Effective hole mass and minimum direct gap of crystals that contain zirconium from calculation

Using CP2K with PBE, the effective hole mass and minimum direct gap were calculated for 6 crystals that contain zirconium, and the table below presents them side by side. Before these calculations, the crystal structures had been relaxed with a different method, namely rev-vdW-DF2. Unlike the other columns, the mean atomic mass is not computed from the calculations. It is fixed by the formula alone.

| crystal | hole mass (mₑ) | minimum direct gap (eV) | mean atomic mass (u) |
|---|---|---|---|
| ZrHfPtSe6 (R3) | 0.316 | 0.955 | 104 |
| ZrPtSnSe6 (R3) | 0.409 | 0.833 | 98 |
| ZrHf2Pb3O9 (P4mm) | 0.597 | 2.568 | 81 |
| ZrSnS4 (P-3m1) | 0.742 | 1.570 | 56 |
| ZrPbS4 (P3m1) | 0.807 | 0.771 | 71 |
| ZrSn2Pb3O9 (P4mm) | 1.519 | 2.280 | 73 |

- The table suggests that the mean atomic mass runs against the effective hole mass, so that a larger effective hole mass generally goes along with a lower mean atomic mass.
- A counterexample is provided by ZrSn2Pb3O9, whose effective hole mass of 1.519 mₑ is larger than the 0.742 mₑ of ZrSnS4, while its mean atomic mass (73 u) is nevertheless higher than the 56 u of ZrSnS4.
- ZrSn2Pb3O9 stands out with an effective hole mass of 1.519 mₑ, the largest in the table, while the effective hole mass of ZrHfPtSe6, at 0.316 mₑ, is the smallest.
- A mean effective hole mass of 0.974 mₑ is found for the 3 crystals that contain lead, against 0.489 mₑ for all the rest.